## Band gaps of crystals that contain sulfur

For 10 crystals that contain sulfur, the table reports the band gaps, computed at the PW91 level in GPAW. Structural relaxation was carried out separately, with r2SCAN, before the properties were computed. The mean atomic mass is not a calculated result. It follows directly from the chemical formula.

| crystal | structure | mean atomic mass (u) | band gap (eV) |
|---|---|---|---|
| Ta2S5 | Cmmm | 75 | 0.000 |
| TlBiS2 | R-3m | 119 | 0.524 |
| ZnAg2GeS4 | I-42m | 60 | 0.589 |
| KScPb2S6 | Amm2 | 69 | 0.724 |
| ZrHf2SnS8 | I-42m | 69 | 1.000 |
| GeS | wurtzite | 52 | 1.004 |
| KCrS2 | R-3m | 39 | 1.253 |
| Ga2HgS4 | I-42m | 67 | 1.447 |
| Zr3Si4SnS2O14 | Pm | 33 | 1.828 |
| Zn2BeSeS2 | P3m1 | 47 | 2.077 |

As a tendency, the band gap is smaller for crystals whose mean atomic mass is higher. ZrHf2SnS8 and ZnAg2GeS4 run against the tendency: with a mean atomic mass of 69 u against 60 u, ZrHf2SnS8 has the higher mean atomic mass, whereas its band gap, 1.000 eV against 0.589 eV, is larger.

Measured band gaps are usually larger than those obtained with PW91.